Calculated distance to the site's neighbours and change in volume per atom for point defects in crystals that contain tungsten

The table below gives the distance to the site's neighbours and change in volume per atom of 9 point defects in crystals that contain tungsten, calculated with EAM in LAMMPS 22 Jul 2025.

| crystal | crystal structure | defect | mean distance to neighbours (Å) | change in volume (%) |
|---|---|---|---|---|
| Ta3WMo2 | Amm2 | 12.5% Ag | 2.9998 | 0.77 |
| WMo | CsCl type | 25% Pb | 2.8309 | 9.85 |
| TaWMo2 | P2/m | 12.5% Zr | 2.8013 | 0.54 |
| TaW | Cmmm | 12.5% Mo | 2.7926 | −0.03 |
| W5Mo | Cmmm | 20% Ta | 2.7795 | 1.86 |
| W3Mo | Cmmm | 4.17% Zr | 2.7658 | 0.76 |
| W | bcc | 3.12% Mo | 2.7403 | 0.03 |
| WMo4 | C2/m | 3.57% Ta | 2.7372 | 0.32 |
| Co3W | P6_3/mmc | Mo-doped, cell of 24 atoms | 2.5988 | 2.42 |

In terms of distance to the site's neighbours, Ta3WMo2 with 12.5% Ag (2.9998 Å) and Mo-doped Co3W (2.5988 Å) mark the two ends of the range. There is no evident trend linking the change in volume per atom to the distance to the site's neighbours across these entries. Splitting the table, the 3 entries that contain tantalum average 2.8646 Å in distance to the site's neighbours, compared with 2.7421 Å for the others.